Here we compare density and volume per atom for 18 crystals of space group P4mm that contain oxygen. The values come from calculations with CHGNet 0.3.0, run in the chgnet package. Unlike the other values, the mean atomic mass is not computed. It is read off the formula.

```
crystal     mean atomic mass (u)  density (g/cm³)  volume per atom (Å³)
PbZrO3                        69             7.51                  15.3
TaInAg2O5                     66             7.24                  15.1
BaNb2PbO6                     63             7.33                  14.2
BiFeO3                        63             7.49                  13.9
PbTiO3                        61             6.95                  14.5
ScBiO3                        60             6.75                  14.9
InAg2SbO5                     59             6.52                  15.1
AlBiO3                        57             7.60                  12.4
NbInAg2O5                     56             6.17                  15.1
Re2WMoO12                     53             6.25                  14.0
VInAg2O5                      51             6.44                  13.2
Ba3ZrTi2O9                    50             5.87                  14.0
BaSrTiRuO6                    47             6.07                  12.9
WMoO6                         47             5.38                  14.5
BaSrTi2O6                     42             5.36                  12.9
Sr2ZrTiO6                     41             4.99                  13.7
SrTiO3                        37             4.93                  12.4
CaTiO3                        27             3.55                  12.7
```

As a rule, a larger volume per atom goes with a higher mean atomic mass. Some crystals may not follow it. Not every crystal fits. NbInAg2O5 has a larger volume per atom than BiFeO3 (15.1 Å³ against 13.9 Å³), but a lower mean atomic mass (56 u against 63 u). Group the crystals by whether they contain strontium. There are 4 that do, with a mean volume per atom of 13.0 Å³. The others have a mean of 14.2 Å³.